Computed ionisation energy, band gap and electron affinity for a set of films that contain oxygen

The following table collects ionisation energy, band gap and electron affinity for 17 films that contain oxygen. These are calculated values, obtained with r2SCAN+rVV10 using VASP 6.6.1. Before these calculations, the structures had been relaxed with another method, PBE.

\begin{tabular}{lrrrrr}
\hline
crystal & crystal structure & film & ionisation energy (eV) & band gap (eV) & electron affinity (eV) \\
\hline
HfO2(100) & – & 10 Å, O at the surface & 8.09 & 4.685 & 3.400 \\
La2O3(0001) & P-3m1 & 18.6 Å & 5.80 & 4.308 & 1.491 \\
MgO(001) & rock salt & 8.5 Å & 5.54 & 4.106 & 1.433 \\
SiO2(0001) & P3\_221 & 9.2 Å & 8.76 & 4.034 & 4.725 \\
Sr2ZrHfO6(001) & P2\_1/c & 8.8 Å & 6.03 & 4.026 & 2.006 \\
Sr2MgB2O6(100) & C2/m & 12.0 Å & 4.68 & 3.899 & 0.784 \\
ZrO2(100) & P4\_2/nmc & 9.1 Å & 5.32 & 3.344 & 1.978 \\
TiGe2O6(001) & C2 & 5.9 Å & 8.14 & 3.226 & 4.916 \\
ZrTiO4(001) & P2\_1 & 10.3 Å & 4.47 & 3.002 & 1.469 \\
Si2SeO3(001) & – & 7 Å, Se at the surface & 6.75 & 2.807 & 3.946 \\
TiO2(100) & P4\_2/mnm & 11.6 Å & 8.03 & 2.415 & 5.616 \\
GeO2(001) & P4\_12\_12 & 11.0 Å & 8.46 & 2.292 & 6.164 \\
TiSiO4(100) & Cmmm & 12.6 Å & 8.01 & 1.764 & 6.245 \\
In2O3(0001) & R-3c & 12.3 Å & 6.55 & 1.671 & 4.881 \\
NbVO4(100) & Imm2 & 4.0 Å & 4.74 & 0.964 & 3.776 \\
Cu2O(111) & Pn-3m & 12.5 Å & 4.92 & 0.601 & 4.314 \\
SiSnSeO3(100) & – & 9 Å, Se at the surface & 5.33 & 0.552 & 4.774 \\
\hline
\end{tabular}

The ionisation energy of SiO2(0001), 8.76 eV, is the highest in the table, while that of ZrTiO4(001), 4.47 eV, is the lowest. Crystals with a higher ionisation energy tend to have a larger electron affinity as well. An exception is HfO2(100). Its ionisation energy (8.09 eV) is higher than that of SiSnSeO3(100) (5.33 eV), while its electron affinity (3.400 eV) is smaller than that of SiSnSeO3(100) (4.774 eV). On average, the ionisation energy is 5.27 eV for the 3 crystals that contain zirconium and 6.70 eV for the rest.